Crystals of space group Imm2 that contain phosphorus: band gap and mean nearest-neighbour distance

To get a feel for how such data can be read, we start from a table of 7 crystals of space group Imm2 that contain phosphorus. Their band gap and mean nearest-neighbour distance were calculated with PBE in VASP 6.6.1.

| crystal | band gap (eV) | mean nearest-neighbour distance (Å) |
|---|---|---|
| B5SbP4 | 0.49 | 1.987 |
| AlGa3InP5 | 1.42 | 2.407 |
| Ga5SbP4 | 0.47 | 2.409 |
| Al5SbP4 | 0.58 | 2.412 |
| Zn3Ge3P4I4 | 0.00 | 2.583 |
| In5SbP4 | 0.00 | 2.606 |
| In7Sb4P3 | 0.00 | 2.723 |

- A similar mean nearest-neighbour distance does not guarantee a similar band gap, as AlGa3InP5 and Ga5SbP4 show. With 2.407 Å and 2.409 Å, their mean nearest-neighbour distance hardly differs, but the band gap is 1.42 eV and 0.47 eV respectively.
- As a rule of thumb for this table, a larger mean nearest-neighbour distance mostly comes with a smaller band gap, even if not every pair of crystals follows it.
- An exception can be found in AlGa3InP5 and B5SbP4. With 2.407 Å, AlGa3InP5 has a larger mean nearest-neighbour distance than B5SbP4 with 1.987 Å, yet its band gap (1.42 eV) is larger than the band gap of B5SbP4 (0.49 eV).